**Table of band gaps for crystals of space group F-43m that contain oxygen**

Band gaps of 7 crystals of space group F-43m that contain oxygen, from B3LYP calculations in VASP. Before these calculations, all structures were relaxed with r2SCAN. The mean atomic mass is not calculated but taken from the formula.

| crystal | mean atomic mass (u) | band gap (eV) |
|---|---|---|
| BaSrZrTiO6 | 46.00 | 4.2 |
| BaLaTiAlO6 | 44.71 | 4.7 |
| LaTiAlSnO6 | 42.85 | 3.5 |
| LaTiAlGeO6 | 38.24 | 4.3 |
| ZrSiO4 | 30.55 | 6.6 |
| LaTiAlPbO6 | 51.70 | 4.2 |
| BaSrTaAlO6 | 52.89 | 5.5 |

ZrSiO4 tops the table in band gap with 6.6 eV, and LaTiAlSnO6 comes last with 3.5 eV. No clear link between band gap and mean atomic mass appears here.